Calculated net spin moments per atom of crystals of space group P4/mmm

Below are the net spin moments per atom of 14 crystals of space group P4/mmm. These were computed, not measured. We used PBE as run in VASP 6.6.1. The crystal structures had been relaxed with PBEsol before these calculations. The mean atomic mass was not a result of the calculations. It followed from the formula.

```
crystal	mean atomic mass (u)	net moment per atom (μB)
Al2CoCu	44.1	0.106
Fe4Co4CN	48.5	1.316
La2ZrNiO6	52.4	0.061
MnCo3	57.9	2.052
MnZn3	62.8	0.000
CsGaRe2O6	67.1	0.025
Fe2NiRu	67.9	1.275
RuSnPb2O6	73.0	0.132
Ti4NiRu5	75.6	0.143
CoNi6Pt	75.8	0.720
Mn2ReSnC	85.4	0.525
Co4NiAg2Pt	88.2	0.960
FeNi2Pt	92.1	1.173
Mn2ZnAu	93.1	0.000
```

Mean atomic mass and net spin moment per atom showed no clear relation in this table. The mean atomic mass was almost equal for CsGaRe2O6 (67.1 u) and Fe2NiRu (67.9 u). The net spin moment per atom was not: 0.025 μB and 1.275 μB.